### Volume per atom and shear modulus of crystals that contain germanium

Below you find the volume per atom and shear modulus of 10 crystals that contain germanium. None of these values were measured. They were calculated with SevenNet-l3i5 in SevenNet 0.13.0.

| crystal | structure | volume per atom (Å³) | shear modulus (GPa) |
|---|---|---|---|
| MnGeO4 | Cmmm | 9.9 | 102 |
| SiGeSn2O8 | Immm | 10.6 | 111 |
| Mg2GeSnO6 | R3 | 10.7 | 91 |
| VSiGe | Fdd2 | 13.8 | 77 |
| Ta3Si5Ge | C2 | 15.0 | 81 |
| Ru4GeSn3 | R3 | 17.2 | 37 |
| Ca6SiGeO2 | P4/mmm | 21.2 | 38 |
| NbSi4Ge6Sn | C222 | 23.6 | 20 |
| CaMgGe | half-Heusler | 26.2 | 27 |
| CuAgGeTe3 | Cm | 29.9 | 12 |

The volume per atom and the shear modulus tend to move in opposite directions. Where the volume per atom is larger, the shear modulus is usually lower. A few crystals may not follow this. Here is one exception. The volume per atom of SiGeSn2O8 is 10.6 Å³, and that of MnGeO4 is 9.9 Å³. So SiGeSn2O8 has the larger volume per atom. But the shear modulus of SiGeSn2O8 is higher: 111 GPa, compared with 102 GPa for MnGeO4. The table contains 4 crystals that contain oxygen. For these, the mean volume per atom comes to 13.1 Å³. For all others it comes to 20.9 Å³. Which crystal has the largest volume per atom? The answer is CuAgGeTe3, with 29.9 Å³. The smallest volume per atom is found for MnGeO4, with 9.9 Å³.